## Calculated density, mean nearest-neighbour distance and formation energy of crystals of four elements

We computed the density, mean nearest-neighbour distance and formation energy of 11 crystals of four elements with r2SCAN in VASP 6.6.1. The values are listed below.

```json
[
  {"crystal": "BaSrZr2O6 (Cmcm)", "density (g/cm³)": 5.79, "mean nearest-neighbour distance (Å)": 2.225, "formation energy (eV/atom)": -3.64},
  {"crystal": "TaAl2SbO8 (P2)", "density (g/cm³)": 6.71, "mean nearest-neighbour distance (Å)": 1.897, "formation energy (eV/atom)": -2.81},
  {"crystal": "La2NiHgO6 (R-3)", "density (g/cm³)": 8.03, "mean nearest-neighbour distance (Å)": 2.032, "formation energy (eV/atom)": -2.23},
  {"crystal": "Zr2Ti5C3N4 (R3m)", "density (g/cm³)": 5.75, "mean nearest-neighbour distance (Å)": 2.170, "formation energy (eV/atom)": -1.54},
  {"crystal": "Cu2ZnSnS4 (I-4)", "density (g/cm³)": 4.60, "mean nearest-neighbour distance (Å)": 2.322, "formation energy (eV/atom)": -0.58},
  {"crystal": "SnPbSeS (P4/mmm)", "density (g/cm³)": 6.71, "mean nearest-neighbour distance (Å)": 2.998, "formation energy (eV/atom)": -0.53},
  {"crystal": "GaIn2AsP2 (Imm2)", "density (g/cm³)": 4.90, "mean nearest-neighbour distance (Å)": 2.444, "formation energy (eV/atom)": -0.41},
  {"crystal": "AlFe2Co4Ge (P4/nmm)", "density (g/cm³)": 8.11, "mean nearest-neighbour distance (Å)": 2.448, "formation energy (eV/atom)": -0.34},
  {"crystal": "GaIn4Sb4As (Imm2)", "density (g/cm³)": 5.57, "mean nearest-neighbour distance (Å)": 2.709, "formation energy (eV/atom)": -0.24},
  {"crystal": "Ga4SbAs2N (Pmm2)", "density (g/cm³)": 5.64, "mean nearest-neighbour distance (Å)": 2.337, "formation energy (eV/atom)": -0.16},
  {"crystal": "GeSnTeSe (P4/mmm)", "density (g/cm³)": 6.09, "mean nearest-neighbour distance (Å)": 2.988, "formation energy (eV/atom)": -0.16}
]
```

At the two ends of the range in mean nearest-neighbour distance are SnPbSeS, with 2.998 Å, and TaAl2SbO8, with 1.897 Å. Looking down the table, one sees that the mean nearest-neighbour distance mostly follows the formation energy: crystals with a higher formation energy usually have a larger mean nearest-neighbour distance. A comparison of Ga4SbAs2N with SnPbSeS runs against this tendency: Ga4SbAs2N has a higher formation energy (−0.16 eV/atom against −0.53 eV/atom), and yet its mean nearest-neighbour distance, 2.337 Å, is smaller than the 2.998 Å of SnPbSeS.